Point defects in crystals that contain copper: calculated change in volume per atom and density of states near the Fermi level

The change in volume per atom and density of states near the Fermi level in this table belong to 6 point defects in crystals that contain copper and result from calculations with PBEsol in the unnamed code.

| crystal | crystal structure | defect | change in volume (%) | DOS within 0.4 eV of the Fermi level (states/eV per atom) |
|---|---|---|---|---|
| Cu3AsS4 | I-42m | Sb-doped, cell of 32 atoms | 2.384 | 0.33 |
| CuSn | NiAs type | Fe-doped, cell of 32 atoms | -0.787 | 0.38 |
| CuPd2Sn | P4/mmm | 25% Pb | 1.378 | 0.39 |
| Cu3SbSe4 | I-42m | 8.33% Pb | 4.547 | 0.45 |
| Al6Cu3IrRu4 | Amm2 | 8.33% Sn | 2.219 | 0.50 |
| Ta6NbCu2Ru5 | Pm | Mn-doped, cell of 28 atoms | -0.637 | 0.65 |

Mn-doped Ta6NbCu2Ru5 has the highest density of states near the Fermi level in the table, 0.65 states/eV per atom, and Sb-doped Cu3AsS4 has the lowest, 0.33 states/eV per atom. In this table the change in volume per atom does not follow the density of states near the Fermi level in any clear way.